This table gives the band gaps of 19 crystals of space group R-3 that contain oxygen. The values are results of calculations with SCAN in VASP 6.6.1. Before these calculations, all structures were relaxed with PBEsol. The mean atomic mass is not a result of the calculations. It follows directly from the formula.

```
crystal    band gap (eV)  mean atomic mass (u)
Ba2BiSbO6            2.2                  70.1
LiMnPO4              2.8                  22.4
ZrMnO3               2.7                  38.8
AlGaO3               4.8                  28.9
Sc3GaO6              4.9                  30.1
In6WO12              2.7                  56.0
CdGeO3               2.1                  46.6
MgSnO3               3.3                  38.2
TiAlO3               0.0                  24.6
Ba2TaBiO6            2.8                  76.1
Sc2O3                4.7                  27.6
La2TiInO6            0.6                  53.7
Li8WO6               0.0                  22.4
MgGeO3               4.6                  29.0
Ga2O3                3.3                  37.5
MnCoO3               1.0                  32.4
TiCdB2O6             3.2                  27.8
TiHgB2O6             2.6                  36.6
MgTiB2O6             3.4                  19.0
```

On average, the band gap is 4.3 eV for the 3 crystals that contain gallium, and 2.4 eV for the rest. For these crystals, the mean atomic mass and the band gap appear to be unrelated.